Listed are 9 point defects in crystals that contain titanium with their density of states near the Fermi level and outward shift of the neighbours, as calculated in VASP 6.6.1 with PBE.

| crystal | crystal structure | defect | DOS within 0.4 eV of the Fermi level (states/eV per atom) | mean outward shift of neighbours (Å) |
|---|---|---|---|---|
| ZrTi3Si8 | Amm2 | Zr-on-Ti antisite (site 1 of 2), cell of 36 atoms | 0.29 | 0.049 |
| Ti2SiGe | Pmmm | Ti-on-Si antisite, cell of 32 atoms | 0.77 | -0.008 |
| TiAlC2 | R-3m | Ti-on-Al antisite, cell of 28 atoms | 0.41 | -0.011 |
| HfTi4C2N3 | Cm | N vacancy (site 1 of 3), cell of 29 atoms | 0.34 | 0.086 |
| TiMoN | P31m | N vacancy (site 2 of 2), cell of 26 atoms | 0.58 | 0.015 |
| ZrTiN2 | P-6m2 | N vacancy, cell of 35 atoms | 0.35 | 0.052 |
| ZrTiAl2Sb2 | F222 | Ti-on-Sb antisite, cell of 36 atoms | 0.58 | -0.052 |
| Hf3TiN4 | Pmm2 | N vacancy (next to 5 Hf and 1 Ti), cell of 31 atoms | 0.34 | 0.037 |
| Zr3TiN4 | Pm-3m | Zr vacancy, cell of 31 atoms | 0.38 | 0.038 |

Where the outward shift of the neighbours was larger, the density of states near the Fermi level was mostly lower. Against this tendency, the Ti-on-Si antisite in Ti2SiGe had a larger outward shift of the neighbours than the Ti-on-Sb antisite in ZrTiAl2Sb2 (-0.008 Å and -0.052 Å) but a higher density of states near the Fermi level (0.77 states/eV per atom and 0.58 states/eV per atom). The highest density of states near the Fermi level was found for the Ti-on-Si antisite in Ti2SiGe, at 0.77 states/eV per atom. The lowest density of states near the Fermi level was that of the Zr-on-Ti antisite in ZrTi3Si8, at 0.29 states/eV per atom.